**Calculated band gaps of crystals of three elements**

The following table gives 13 crystals of three elements together with their band gaps, as obtained from LDA calculations run in VASP 6.6.1. Keep in mind that a different method, PBE+D3(BJ), was used to relax the crystal structures before these calculations were done. The column with the mean atomic mass follows from the formula alone, not from the calculations.

```
crystal  structure  band gap (eV)  mean atomic mass (u)
WMoTe4          Cm           0.67                   132
WTeS         P-6m2           0.00                   114
TaSbSe4         Cm           0.00                   103
TaSnSe4      P-3m1           0.00                   103
WMoSe4        Pmma           0.71                    99
AlGaTe2       P3m1           0.31                    88
ZrSnSe4       P2/m           0.00                    88
BiSbS3      P2_1/m           0.36                    85
WMoS4        P-6m2           0.75                    68
Ga2SeS          Cm           0.91                    63
Mo2SeS3     P2_1/m           0.63                    61
VCrS4        P-6m2           0.00                    39
AlB5P6        Amm2           0.00                    22
```

In this table the mean atomic mass and the band gap show no clear relation to each other. The 4 crystals that contain molybdenum have a mean band gap of 0.69 eV, while the rest average 0.18 eV.

It is worth knowing that LDA usually gives band gaps smaller than those found by measurement.